**Crystals that contain tantalum: mean nearest-neighbour distance, minimum optical phonon frequency and formation energy**

The table lists mean nearest-neighbour distance, minimum optical phonon frequency and formation energy for 10 crystals that contain tantalum, calculated with PET-MAD-S 1.6 in UPET.

| crystal | structure | mean nearest-neighbour distance (Å) | min. optical phonon at Γ (cm⁻¹) | formation energy (eV/atom) |
|---|---|---|---|---|
| TaMo2CN2 | P3m1 | 2.1813 | 126.69 | −0.5886 |
| Ta3Nb3AsP5 | Cm | 2.5346 | 104.71 | −1.0018 |
| TaMoN2 | Pmm2 | 2.1914 | 134.31 | −0.8920 |
| TaWSi2Ge2 | P4mm | 2.6638 | 121.62 | −0.1420 |
| Ti3TaSi3Ge | Pmm2 | 2.5806 | −50.53 | −0.4357 |
| TaSi3Ge2C2 | Cmm2 | 2.0432 | −69.00 | 0.2745 |
| Ta5NbN6 | P-62m | 2.0834 | 152.78 | −1.3069 |
| TaNbVC3 | Imm2 | 2.1587 | 96.69 | −0.6559 |
| TaPtSi2 | Pmn2_1 | 2.5459 | 81.96 | −0.4111 |
| TaNbGe2 | P4/mmm | 2.6110 | −67.86 | −0.0455 |

A higher formation energy tends to go with a lower minimum optical phonon frequency, with some exceptions. Compared with Ta3Nb3AsP5, TaMo2CN2 has the higher formation energy (−0.5886 eV/atom against −1.0018 eV/atom), yet its minimum optical phonon frequency of 126.69 cm⁻¹ is higher than the 104.71 cm⁻¹ of Ta3Nb3AsP5. The mean formation energy is −0.0872 eV/atom among the 4 crystals that contain germanium and −0.8094 eV/atom among the others. The formation energy ranges from −1.3069 eV/atom for Ta5NbN6 to 0.2745 eV/atom for TaSi3Ge2C2.

The table gives imaginary frequencies as negative values. Any such value means that the structure is not stable in this form.